Volume per atom and density of crystals of space group Amm2: calculated values

For 13 crystals of space group Amm2, the volume per atom and density were calculated with MACE-MPA-0, using MACE. The results are collected in the following table.

```json
[
  {"crystal": "Zn2Cu4GeSnSe8", "volume per atom (Å³)": 23.253, "density (g/cm³)": 5.39},
  {"crystal": "Ca2NbBiO6", "volume per atom (Å³)": 22.208, "density (g/cm³)": 3.57},
  {"crystal": "K4Sb2O5", "volume per atom (Å³)": 21.928, "density (g/cm³)": 3.30},
  {"crystal": "LaHfCoAu", "volume per atom (Å³)": 21.100, "density (g/cm³)": 11.28},
  {"crystal": "Ba2LaTaO6", "volume per atom (Å³)": 18.449, "density (g/cm³)": 6.22},
  {"crystal": "SrCaSn2O6", "volume per atom (Å³)": 13.811, "density (g/cm³)": 5.54},
  {"crystal": "Cu4Hg2GeSnO8", "volume per atom (Å³)": 13.753, "density (g/cm³)": 7.36},
  {"crystal": "Sr2ZrTiO6", "volume per atom (Å³)": 13.586, "density (g/cm³)": 5.02},
  {"crystal": "Gd3YCu2O8", "volume per atom (Å³)": 12.951, "density (g/cm³)": 7.47},
  {"crystal": "Si5C3", "volume per atom (Å³)": 12.647, "density (g/cm³)": 2.90},
  {"crystal": "GeSiO3", "volume per atom (Å³)": 12.637, "density (g/cm³)": 3.91},
  {"crystal": "MgCdS2O8", "volume per atom (Å³)": 12.479, "density (g/cm³)": 3.65},
  {"crystal": "Ta3Nb2N5", "volume per atom (Å³)": 10.894, "density (g/cm³)": 12.17}
]
```

Among the crystals of the table, Zn2Cu4GeSnSe8 had the largest volume per atom, at 23.253 Å³, and Ta3Nb2N5 the smallest, at 10.894 Å³. No clear relation between the volume per atom and the density appeared in this table. Density equals mean atomic mass over volume per atom. When the mass was taken in u and the volume in Å³, a factor of 1.6605 converted the result to g/cm³.